Results for point defects in crystals that contain aluminium: maximum shift of a host atom, outward shift of the neighbours and defect formation energy

We calculate the maximum shift of a host atom, outward shift of the neighbours and defect formation energy of 13 point defects in crystals that contain aluminium with PBEsol, using VASP, and collect the results in the table below.

```
crystal,crystal structure,defect,max. shift of a host atom (Å),mean outward shift of neighbours (Å),defect formation energy (eV)
Al2GaInP4,Pm,"Al-on-In antisite, cell of 32 atoms",0.1,-0.137,-0.8
Al8BC5,R-3m,"C-on-Al antisite (site 3 of 4), cell of 42 atoms",0.4,-0.247,2.9
YAlNi,P-62m,"Ni-on-Al antisite, cell of 27 atoms",0.1,-0.021,0.9
Al5Ni,P2/m,"Ni-on-Al antisite (next to 10 Al and 2 Ni), cell of 36 atoms",0.5,-0.060,-0.1
Al4BSbAs4,Imm2,"As vacancy (site 4 of 4), cell of 29 atoms",0.6,0.085,2.8
Sc3Al3Ga2P8,Cmm2,"Ga-on-P antisite (next to 2 Al, 1 Ga and 1 Sc), cell of 32 atoms",0.6,-0.012,2.6
AlIr,CsCl type,"Ir-on-Al antisite, cell of 32 atoms",0.0,0.049,5.8
Al3Cu2Ir,Cmmm,"Ir vacancy, cell of 23 atoms",0.2,-0.112,1.7
Al5In2As7,I-4m2,"Al-on-As antisite (site 4 of 4), cell of 28 atoms",0.1,0.097,3.5
MgAl4CuO8,F-43m,"O vacancy (next to 3 Al and 1 Cu), cell of 27 atoms",0.2,0.145,3.9
AlIn2Sb2As,P3m1,"As-on-In antisite (next to 4 Sb), cell of 24 atoms",0.0,-0.009,1.1
Al3As2P,P3m1,"P vacancy, +1.2% biaxial strain in the (0001) plane, cell of 23 atoms",0.5,-0.150,3.8
AlIn2SbP2,P-3m1,"In vacancy, cell of 23 atoms",0.4,0.120,0.7
```

We find no clear connection between the defect formation energy and the outward shift of the neighbours here.

We treat all defects as neutral and compute their energies for atoms exchanged with the pure elements.